# Effective electron mass and band gap in crystals that contain fluorine, computed values

Calculated values only: effective electron mass and band gap of 8 crystals that contain fluorine, obtained with VASP at the r2SCAN+rVV10 level. The crystal structures were relaxed beforehand with r2SCAN+D3(BJ). The column for mean atomic mass is taken from the formula of each crystal.

| crystal | mean atomic mass (u) | electron mass (mₑ) | band gap (eV) |
|---|---|---|---|
| GeF4 (C2/c) | 30 | 0.699 | 6.4 |
| CF4 (C2/c) | 18 | 0.666 | 10.3 |
| PbF4 (I4/mmm) | 57 | 0.657 | 2.5 |
| SiF4 (C2/c) | 21 | 0.620 | 8.8 |
| K2CdCl2F2 (P4/mmm) | 43 | 0.487 | 4.0 |
| SnF4 (C2/c) | 39 | 0.440 | 3.5 |
| K2CdBr2F2 (P4/mmm) | 55 | 0.430 | 3.5 |
| K2CdI2F2 (P4/mmm) | 69 | 0.386 | 3.0 |

In general, the mean atomic mass falls as the band gap rises, with a few departures. Compare K2CdCl2F2 with SnF4. The band gap of K2CdCl2F2 is 4.0 eV, that of SnF4 3.5 eV, and yet the mean atomic mass of K2CdCl2F2 (43 u) is higher than that of SnF4 (39 u). Averaged over the 3 crystals that contain potassium, the band gap is 3.5 eV, against 6.3 eV for the rest.